# Gap between filled and empty levels and change in volume per atom of bismuth-doped crystals that contain oxygen

Calculations with PBEsol in the unnamed code give the gap between filled and empty levels and change in volume per atom of the 8 bismuth-doped crystals that contain oxygen listed here.

| crystal | crystal structure | defect | gap between filled and empty levels (eV) | change in volume (%) |
|---|---|---|---|---|
| SrSc2O4 | Cmcm | Bi-doped, cell of 42 atoms | 2.07 | 2.624 |
| MgSiO3 | C2/c | Bi-doped, cell of 40 atoms | 0.27 | 4.760 |
| Mg2HfGeO6 | R3 | Bi-doped, cell of 40 atoms | 0.11 | 1.174 |
| CaSnO3 | R-3 | Bi-doped, cell of 40 atoms | 0.09 | 1.560 |
| In2Ge2O7 | C2/m | Bi-doped, cell of 33 atoms | 0.00 | 2.107 |
| ZrGeO4 | P4/nbm | Bi-doped, cell of 24 atoms | 0.00 | 5.521 |
| SnPb3O6 | R-3 | Bi-doped, cell of 40 atoms | 0.00 | 2.506 |
| CaSiO3 | cubic perovskite | Bi-doped, cell of 40 atoms | 0.00 | 9.206 |

In this table, the gap between filled and empty levels and the change in volume per atom show no clear relation to each other.